**Crystals with the half-Heusler structure: lattice thermal conductivity at 300 K and lattice parameter a**

The values of lattice thermal conductivity at 300 K and lattice parameter a in the table come from PET-OMAD-S calculations in UPET on 9 crystals with the half-Heusler structure.

```
crystal  lattice thermal conductivity at 300 K (W/(m K))   a (Å)
TiCoSb                                                18  5.8181
NbRhPb                                                10  6.2131
TiPdSi                                                30  5.8118
ZrPdSi                                                27  6.0309
NbRhGe                                                32  5.9052
ScPdSb                                                13  6.2924
LiZnP                                                  9  5.6709
HfPdSi                                                36  6.0006
ScPtSb                                                12  6.3117
```

- ScPtSb shows the largest lattice parameter a in the table (6.3117 Å), while LiZnP shows the smallest (5.6709 Å).
- In this table, the lattice parameter a and the lattice thermal conductivity at 300 K show no clear relation.
- The lattice parameter a in the series TiPdSi 5.8118 Å, ZrPdSi 6.0309 Å, HfPdSi 6.0006 Å rises at some steps and falls at others.